Band gap and ionisation energy of films with (10-10) faces

Below you'll find 11 films with (10-10) faces with their band gap and ionisation energy. These are calculated values. The method was PBE0@PBE, run in GPAW. I took structures that had already been relaxed with PBEsol.

| crystal | crystal structure | film | band gap (eV) | ionisation energy (eV) |
|---|---|---|---|---|
| YF3(10-10) | P-3m1 | 10.2 Å | 10.0 | 11.08 |
| GaP(10-10) | wurtzite | 13.3 Å | 2.7 | 5.98 |
| NaS(10-10) | P-62m | 4.4 Å | 3.0 | 4.46 |
| BeO(10-10) | wurtzite | 9.3 Å | 8.0 | 8.79 |
| GaAs(10-10) | wurtzite | 10.4 Å | 2.3 | 5.61 |
| CdS(10-10) | wurtzite | 3.6 Å | 3.7 | 6.73 |
| Sr2MgH6(10-10) | P-3m1 | 9.4 Å | 3.1 | 3.82 |
| SiC(10-10) | wurtzite | 8.0 Å, H-capped | 4.6 | 5.96 |
| CsMgCl3(10-10) | P6_3/mmc | 12.5 Å | 7.2 | 7.64 |
| Ga2SbP(10-10) | – | 8 Å, P at the surface | 1.9 | 6.00 |
| MgS(10-10) | P6_3mc | 3.5 Å | 5.3 | 7.28 |

Crystals with a higher ionisation energy mostly have a larger band gap as well. It is a tendency, not a strict rule. Compare Ga2SbP(10-10) with Sr2MgH6(10-10). Ga2SbP(10-10) has the higher ionisation energy of the two, 6.00 eV against 3.82 eV. Its band gap is still smaller, 1.9 eV against 3.1 eV. The band gap of YF3(10-10) is the largest here, 10.0 eV. The band gap of Ga2SbP(10-10) is the smallest, 1.9 eV.